Below are 11 crystals of space group P2_13. For each, the maximum zone-centre phonon frequency without LO shift, minimum optical phonon frequency and volume per atom were calculated with SevenNet-l3i5, using SevenNet.

| crystal | max. phonon at Γ, no LO shift (cm⁻¹) | min. optical phonon at Γ (cm⁻¹) | volume per atom (Å³) |
|---|---|---|---|
| CoSi | 409 | 175.3 | 10.876 |
| FeSi | 385 | 139.3 | 11.018 |
| RuSi | 421 | 122.9 | 13.407 |
| NiSi | 329 | 119.2 | 11.467 |
| ZrSO | 538 | 116.2 | 15.992 |
| ZrSeO | 526 | 112.6 | 17.060 |
| SnSeO | 364 | 70.2 | 17.515 |
| IrSi | 287 | 51.3 | 13.495 |
| PtSi | 283 | 41.0 | 14.789 |
| GeSeO | 307 | -92.0 | 15.104 |
| ZrSeS | 226 | -116.9 | 22.603 |

The volume per atom spans a range from 10.876 Å³ for CoSi to 22.603 Å³ for ZrSeS. The minimum optical phonon frequency and the volume per atom tend to move in opposite directions. Where the minimum optical phonon frequency is higher, the volume per atom is mostly smaller. Not every pair follows this. ZrSO has a minimum optical phonon frequency of 116.2 cm⁻¹, and IrSi one of 51.3 cm⁻¹. The volume per atom of ZrSO is larger, however, at 15.992 Å³ compared with 13.495 Å³. Of the crystals listed, 6 contain silicon. Their mean volume per atom is 12.509 Å³. The mean for the remainder is 17.655 Å³.

The table reports imaginary phonon frequencies as negative numbers. A structure with an imaginary frequency is not stable in this form.